## Calculated longitudinal speed of sound and lattice parameter a of crystals with the fcc structure

For 7 crystals with the fcc structure, the table gives the longitudinal speed of sound and lattice parameter a, all calculated in VASP at the PBE level.

| crystal | longitudinal speed of sound (km/s) | a (Å) |
|---|---|---|
| Hf | 3.53 | 4.477 |
| In | 2.45 | 4.791 |
| Tc | 6.58 | 3.868 |
| Ti | 5.83 | 4.109 |
| Sr | 2.75 | 6.031 |
| Mg | 5.62 | 4.515 |
| Sc | 5.18 | 4.620 |

Among these, Tc has the highest longitudinal speed of sound (6.58 km/s) and In has the lowest longitudinal speed of sound (2.45 km/s). There is a general tendency here: the longitudinal speed of sound is mostly lower where the lattice parameter a is larger. Not every pair fits. The lattice parameter a of Sr is larger than that of In (6.031 Å against 4.791 Å), and still the longitudinal speed of sound of Sr is higher (2.75 km/s against 2.45 km/s). Hf and Mg have nearly the same lattice parameter a (4.477 Å and 4.515 Å), but clearly different values of longitudinal speed of sound: 3.53 km/s and 5.62 km/s.